# Distance to the site's neighbours and maximum gap near the Fermi level across point defects in crystals that contain gallium

Each row is one of 7 point defects in crystals that contain gallium. The columns give distance to the site's neighbours and maximum gap near the Fermi level. Every value was calculated with PBE, using Quantum ESPRESSO 7.5.

```
crystal	crystal structure	defect	mean distance to neighbours (Å)	max. gap near the Fermi level (eV)
GaP	zinc blende	6.25% Se	2.5639	1.347
Al4GaP5	R3m	In-doped, cell of 30 atoms	2.5360	1.546
Ga2AsP	P-4m2	25% Si, +1% biaxial strain in the (001) plane	2.4088	0.366
AlGa4InN6	P3m1	P-doped, cell of 48 atoms	2.2116	0.773
Ga3As2P	P3m1	C-doped, cell of 24 atoms	2.0738	0.389
GaB2P3	I-4m2	S-doped, cell of 30 atoms	2.0629	0.471
Ga5InN6	P3m1	6.67% Si	1.8055	0.269
```

At the top of the maximum gap near the Fermi level range is In-doped Al4GaP5, with 1.546 eV. At the bottom is Ga5InN6 with 6.67% Si, with 0.269 eV. Sorting by distance to the site's neighbours roughly sorts by maximum gap near the Fermi level too. The crystals with a larger distance to the site's neighbours mostly show a larger maximum gap near the Fermi level. Ga2AsP with 25% Si and S-doped GaB2P3 form an exception. Ga2AsP with 25% Si has a larger distance to the site's neighbours (2.4088 Å against 2.0629 Å). Its maximum gap near the Fermi level is smaller all the same (0.366 eV against 0.471 eV).